Using VASP at the PBEsol level, we calculated the defect formation energy and density of states near the Fermi level of 9 point defects in crystals that contain tantalum. The table summarizes the results.

| crystal | crystal structure | defect | defect formation energy (eV) | DOS within 0.4 eV of the Fermi level (states/eV per atom) |
|---|---|---|---|---|
| Ta2NbC3 | P-3m1 | Ta-on-Nb antisite, cell of 24 atoms | -0.05 | 0.3 |
| Hf2TaNbN4 | P3m1 | Hf vacancy (site 2 of 2), cell of 31 atoms | 2.98 | 0.3 |
| Ta4C3 | R3m | Ta vacancy (site 4 of 4), cell of 27 atoms | 4.48 | 0.4 |
| Ta | bcc | Ta interstitial, cell of 33 atoms | 7.07 | 1.0 |
| TaNbMoP3 | P3m1 | O interstitial, +1% biaxial strain in the (0001) plane, cell of 25 atoms | 0.79 | 0.4 |
| Ta2NbAl12W | Pmmm | Al vacancy (site 2 of 6), cell of 31 atoms | 1.61 | 0.3 |
| TaN | NiAs type | N vacancy, cell of 35 atoms | 4.04 | 0.3 |
| TaWN2 | Pmm2 | W vacancy, cell of 31 atoms | -1.81 | 0.2 |
| TiTaC2 | R-3m | Ta-on-Ti antisite, cell of 28 atoms | 0.55 | 0.3 |

Among these crystals, the defect formation energy of the Ta interstitial in Ta is highest, at 7.07 eV. That of the W vacancy in TaWN2 is lowest, at -1.81 eV. A higher defect formation energy mostly goes with a higher density of states near the Fermi level. The N vacancy in TaN departs from this trend: its defect formation energy of 4.04 eV exceeds the 0.79 eV of the O interstitial in TaNbMoP3, yet its density of states near the Fermi level of 0.3 states/eV per atom is lower than the 0.4 states/eV per atom of the O interstitial in TaNbMoP3.